Calculated density of states near the Fermi level and distance to the site's neighbours of point defects in crystals that contain hydrogen

The table collects r2SCAN results from VASP 6.6.1 for the density of states near the Fermi level and distance to the site's neighbours of 7 point defects in crystals that contain hydrogen.

| crystal | crystal structure | defect | DOS within 0.4 eV of the Fermi level (states/eV per atom) | mean distance to neighbours (Å) |
|---|---|---|---|---|
| YZrHCl | R3m | Bi-doped, cell of 28 atoms | 0.520 | 3.046 |
| TiH2 | I4/mmm | 25% O | 0.368 | 2.169 |
| ScH2 | fluorite | 6.25% O | 0.247 | 2.063 |
| HfH2 | I4/mmm | W-doped, cell of 48 atoms | 0.240 | 1.939 |
| LuH2 | fluorite | F-doped, cell of 24 atoms | 0.198 | 2.256 |
| InH2F | P4/mmm | O-doped, cell of 32 atoms | 0.116 | 2.012 |
| BaGa2H2 | P-3m1 | Al-doped, cell of 30 atoms | 0.054 | 1.683 |

Of all crystals listed, Bi-doped YZrHCl shows the highest density of states near the Fermi level, at 0.520 states/eV per atom, while Al-doped BaGa2H2 shows the lowest, at 0.054 states/eV per atom. In most cases, the crystal with the higher density of states near the Fermi level also has the larger distance to the site's neighbours. Compared with F-doped LuH2, ScH2 with 6.25% O has a higher density of states near the Fermi level (0.247 states/eV per atom against 0.198 states/eV per atom) but a smaller distance to the site's neighbours (2.063 Å against 2.256 Å), contrary to the trend.